Computed maximum zone-centre phonon frequency without LO shift and lattice thermal conductivity at 300 K for a set of crystals that contain indium

This table collects the calculated maximum zone-centre phonon frequency without LO shift and lattice thermal conductivity at 300 K of 8 crystals that contain indium. The unnamed code serves for all calculations, which use r2SCAN.

```json
[
  {"crystal": "Al2In4As5P (P3m1)", "max. phonon at Γ, no LO shift (cm⁻¹)": 424.7, "lattice thermal conductivity at 300 K (W/(m K))": 18.74},
  {"crystal": "Al2In2BiP3 (Amm2)", "max. phonon at Γ, no LO shift (cm⁻¹)": 413.5, "lattice thermal conductivity at 300 K (W/(m K))": 12.44},
  {"crystal": "AlIn2As2P (Cm)", "max. phonon at Γ, no LO shift (cm⁻¹)": 410.2, "lattice thermal conductivity at 300 K (W/(m K))": 20.21},
  {"crystal": "Al2Ga2InAs5 (Imm2)", "max. phonon at Γ, no LO shift (cm⁻¹)": 383.8, "lattice thermal conductivity at 300 K (W/(m K))": 20.83},
  {"crystal": "CuInS2 (P3m1)", "max. phonon at Γ, no LO shift (cm⁻¹)": 338.7, "lattice thermal conductivity at 300 K (W/(m K))": 4.90},
  {"crystal": "In6SbAs3P2 (P3m1)", "max. phonon at Γ, no LO shift (cm⁻¹)": 319.9, "lattice thermal conductivity at 300 K (W/(m K))": 13.27},
  {"crystal": "RbInTe2 (I4/mcm)", "max. phonon at Γ, no LO shift (cm⁻¹)": 185.5, "lattice thermal conductivity at 300 K (W/(m K))": 1.16},
  {"crystal": "InAgHg2Te4 (I-42m)", "max. phonon at Γ, no LO shift (cm⁻¹)": 160.8, "lattice thermal conductivity at 300 K (W/(m K))": 0.99}
]
```

With 424.7 cm⁻¹, Al2In4As5P reaches the highest maximum zone-centre phonon frequency without LO shift of the set. InAgHg2Te4 marks the other end with 160.8 cm⁻¹. A higher lattice thermal conductivity at 300 K mostly goes with a higher maximum zone-centre phonon frequency without LO shift in this set. Compared with Al2In4As5P, Al2Ga2InAs5 has a higher lattice thermal conductivity at 300 K (20.83 W/(m K) against 18.74 W/(m K)), yet a lower maximum zone-centre phonon frequency without LO shift (383.8 cm⁻¹ against 424.7 cm⁻¹), contrary to the trend. Averaged over the 4 crystals that contain aluminium, the maximum zone-centre phonon frequency without LO shift is 408.1 cm⁻¹. The other crystals give a mean of 251.2 cm⁻¹.